Here we give calculated electronic permittivity, lattice thermal conductivity at 300 K and elastic constant C33 for 8 crystals that contain indium. All values come from PBEsol runs in VASP.

| crystal | structure | electronic relative permittivity | lattice thermal conductivity at 300 K (W/(m K)) | C33 (GPa) |
|---|---|---|---|---|
| InAsS4 | I-4 | 6.30 | 1.55 | 30.0 |
| KInSe2 | I4/mcm | 6.14 | 1.78 | 75.7 |
| Sc2Ga3InN6 | P-3m1 | 9.21 | 6.21 | 423.9 |
| Y2ScInN4 | R-3m | 9.88 | 8.32 | 340.1 |
| ScInN2 | I4_1/amd | 9.54 | 12.15 | 326.2 |
| Lu2InN3 | P-3m1 | 9.43 | 14.30 | 343.8 |
| YAl2InN4 | I-4 | 6.24 | 21.08 | 165.5 |
| Al2InP3 | P3m1 | 9.05 | 30.83 | 152.2 |

- The highest electronic permittivity in the table belongs to Y2ScInN4 (9.88), the lowest to KInSe2 (6.14).
- As the electronic permittivity rises, the elastic constant C33 mostly rises too, though not in every case.
- Despite an electronic permittivity of 9.88, higher than the 9.21 of Sc2Ga3InN6, Y2ScInN4 has an elastic constant C33 of 340.1 GPa, which is lower than the 423.9 GPa of Sc2Ga3InN6.
- Averaged over the 3 entries that contain scandium, the electronic permittivity is 9.54. For the rest it is 7.43.